Table of densities of states near the Fermi level for crystals that contain strontium

In this experiment 15 crystals that contain strontium were calculated with rSCAN in VASP 6.6.1, and their densities of states near the Fermi level are set out below. The structures used here come from an earlier relaxation carried out with PBEsol. The mean atomic mass is not a calculated result. It follows directly from the chemical formula.

| crystal | structure | DOS within 0.2 eV of the Fermi level (states/eV per atom) | mean atomic mass (u) |
|---|---|---|---|
| KSrFe4As4 | C2/m | 0.766 | 64.98 |
| SrSnTe3 | P6_3/mmc | 0.644 | 117.83 |
| SrPtRu | Imma | 0.640 | 127.92 |
| CsSrFe4As4 | C2/m | 0.588 | 74.36 |
| RbSrFe4As4 | C2/m | 0.571 | 69.62 |
| SrFePt | Imma | 0.551 | 112.85 |
| Sr2CdMoS6 | I4/m | 0.531 | 57.60 |
| SrAg5 | P6/mmm | 0.395 | 104.50 |
| SrVO3 | cubic perovskite | 0.300 | 37.31 |
| BaSrRu2O6 | Fm-3m | 0.276 | 52.31 |
| SrRu2PbO6 | Fm-3m | 0.255 | 59.30 |
| Sr2Fe2S2OF2 | I4/mmm | 0.241 | 45.01 |
| SrRuO3 | cubic perovskite | 0.227 | 47.34 |
| BaSrTiNbO6 | P4mm | 0.201 | 46.17 |
| Sr2ZrOsO6 | P4/mmm | 0.156 | 55.27 |

No crystal in the table exceeds KSrFe4As4 in density of states near the Fermi level (0.766 states/eV per atom), and none falls below Sr2ZrOsO6 (0.156 states/eV per atom). On the whole, the mean atomic mass is higher where the density of states near the Fermi level is higher. A departure from this is found for SrVO3 and Sr2ZrOsO6. Although the density of states near the Fermi level of SrVO3 is higher (0.300 states/eV per atom versus 0.156 states/eV per atom), its mean atomic mass is lower (37.31 u versus 55.27 u).

Calculations such as these leave open whether all of the crystals can be produced. Some exist only on paper.